Below are band gaps of 14 crystals that contain nitrogen. None of the values is measured. They were computed in Quantum ESPRESSO with PBEsol. The structures were relaxed beforehand with PBE. Unlike the other columns, the mean atomic mass is taken from the formula.

| crystal | structure | mean atomic mass (u) | band gap (eV) |
|---|---|---|---|
| VCrW2N4 | P2/m | 65.83 | 0.00 |
| Hf3Mo3CN5 | P3m1 | 75.45 | 0.00 |
| Zr2Ti3N5 | C2/m | 39.61 | 0.00 |
| Ta2NbN3 | P-62c | 82.80 | 0.00 |
| Ta5WC2N4 | Cm | 97.39 | 0.00 |
| YSc2Al2N5 | R3m | 30.28 | 0.30 |
| Sc5InN6 | C2/m | 35.30 | 0.61 |
| Sc2InN3 | P-3m1 | 41.13 | 0.99 |
| Al2InBN4 | P3m1 | 29.45 | 1.07 |
| Sc2Al3GaN6 | P-1 | 27.05 | 1.33 |
| NbNO | C2/m | 40.97 | 1.57 |
| Y2Al3BN6 | P3m1 | 29.47 | 1.89 |
| Al3InN4 | Cm | 31.47 | 2.06 |
| BN | zinc blende | 12.41 | 4.28 |

Mean band gap: 2.41 eV for the 3 crystals that contain boron, 0.62 eV for all others. Sorting by mean atomic mass roughly reverses the order by band gap. The crystals with a higher mean atomic mass mostly show a smaller band gap. Not every pair fits. For NbNO, the mean atomic mass is 40.97 u, higher than the 30.28 u of YSc2Al2N5. Its band gap of 1.57 eV is larger than the 0.30 eV of YSc2Al2N5. PBEsol usually underestimates band gaps relative to measurement. Not all of these crystals are known to be makeable. The calculations do not settle this. Some exist only on paper.